Calculated with PBEsol in GPAW, the volume per atom, maximum atomic spin moment and density of 8 crystals that contain rubidium are listed here. The mean atomic mass is not a calculated result but follows from the formula.

| crystal | structure | volume per atom (Å³) | mean atomic mass (u) | max. spin moment of an atom (μB) | density (g/cm³) |
|---|---|---|---|---|---|
| Rb2CuBr2Cl2 | Cmce | 29.37 | 66.5 | 0.5 | 3.76 |
| Rb2MnTe2 | Ibam | 38.30 | 96.2 | 4.1 | 4.17 |
| RbCrCuN2 | P-4m2 | 15.65 | 45.8 | 1.9 | 4.86 |
| Rb2OsBr3Cl3 | Fmm2 | 28.70 | 78.6 | 1.3 | 4.55 |
| Rb2ZnNiCl6 | P-3m1 | 24.41 | 50.8 | 1.4 | 3.45 |
| RbMnSb | P4/nmm | 30.15 | 87.4 | 3.7 | 4.81 |
| Rb3CrBr6 | I4/mmm | 38.95 | 78.8 | 2.7 | 3.36 |
| RbKMn2F6 | Fm-3m | 15.03 | 34.8 | 4.5 | 3.85 |

Of all entries, RbKMn2F6 has the largest maximum atomic spin moment (4.5 μB) and Rb2CuBr2Cl2 the smallest (0.5 μB). Knowing the maximum atomic spin moment of a crystal here says little about its density. For the 3 crystals that contain manganese, the maximum atomic spin moment averages 4.1 μB. The remaining crystals average 1.6 μB.